The following table gives the formation energy, density and mean nearest-neighbour distance of 11 crystals of three elements, as calculated with LDA in SIESTA 5.4.2. Unlike the other columns, the mean atomic mass was derived from the formula of each crystal rather than calculated.

| crystal | structure | formation energy (eV/atom) | density (g/cm³) | mean nearest-neighbour distance (Å) | mean atomic mass (u) |
|---|---|---|---|---|---|
| TiWO4 | P-42_1m | −2.89 | 7.734 | 1.95 | 49.28 |
| CdAl2O4 | spinel | −2.96 | 5.305 | 1.95 | 32.91 |
| Zr5SiN6 | C2/m | −2.05 | 7.091 | 2.11 | 47.35 |
| TiNiSi4 | R-3m | −0.42 | 4.269 | 2.34 | 36.48 |
| Ga4Se3S3 | P2/m | −0.59 | 5.118 | 2.43 | 61.20 |
| GeSeS | P2_1/m | −0.32 | 5.064 | 2.46 | 61.22 |
| Hg5SeS4 | I-4m2 | −0.33 | 7.877 | 2.54 | 121.02 |
| VSiGe | P4mm | −0.34 | 6.363 | 2.56 | 50.55 |
| Nb2AgRu3 | R-3m | 0.28 | 10.713 | 2.68 | 99.48 |
| MgPbS2 | P4/mmm | −1.02 | 5.555 | 2.80 | 73.91 |
| InSb3Te6 | Pm | −0.16 | 6.677 | 3.00 | 124.57 |

On the whole, the mean nearest-neighbour distance increased with the mean atomic mass, so that crystals with a higher mean atomic mass mostly had a larger mean nearest-neighbour distance. This did not hold for TiWO4 and TiNiSi4. The mean atomic mass of TiWO4, 49.28 u, exceeded that of TiNiSi4, 36.48 u, but the mean nearest-neighbour distance of TiWO4 was smaller, at 1.95 Å against 2.34 Å.

LDA usually gives volumes slightly smaller than measured ones, and therefore densities that are slightly too high.